**Results for crystals of two elements: density and mean nearest-neighbour distance**

This page gives calculated density and mean nearest-neighbour distance for 16 crystals of two elements. The calculations were done in SevenNet at the SevenNet-l3i5 level. Keep in mind that the mean atomic mass is worked out from the formula alone.

\begin{tabular}{lrrr}
\hline
crystal & mean atomic mass (u) & density (g/cm³) & mean nearest-neighbour distance (Å) \\
\hline
WP2 (C2/m) & 82 & 9.165 & 2.39 \\
KBi2 (cubic Laves) & 152 & 6.850 & 3.59 \\
AuPt7 (Fm-3m) & 195 & 20.318 & 2.83 \\
V3Ga (Pm-3n) & 56 & 6.740 & 2.46 \\
Ni2Pt (P-3m1) & 104 & 13.300 & 2.50 \\
TiSe (Pnma) & 63 & 5.949 & 2.55 \\
TaAl2 (Cmmm) & 78 & 7.973 & 2.76 \\
AlIn3 (P-6m2) & 93 & 6.167 & 3.15 \\
Sc2O3 (R-3c) & 28 & 3.829 & 2.08 \\
PdPb2 (I4/mcm) & 174 & 11.794 & 3.01 \\
ScN (P6\_3/mmc) & 29 & 3.598 & 2.15 \\
Zr3P4 (I-43d) & 57 & 5.359 & 2.72 \\
Ir3Si (Cu3Au type) & 151 & 17.911 & 2.71 \\
CdTe (zinc blende) & 120 & 5.480 & 2.87 \\
ZrS (NiAs type) & 62 & 5.723 & 2.66 \\
W2Mo5 (C2/m) & 121 & 12.555 & 2.73 \\
\hline
\end{tabular}

In terms of mean nearest-neighbour distance, Sc2O3 sits at the low end with 2.08 Å and KBi2 at the high end with 3.59 Å. There is a rough trend that the mean nearest-neighbour distance is larger where the mean atomic mass is higher. The trend breaks for WP2 and Zr3P4. WP2 has a mean atomic mass of 82 u and Zr3P4 one of 57 u, yet the mean nearest-neighbour distance is 2.39 Å for WP2 and 2.72 Å for Zr3P4, so smaller for WP2.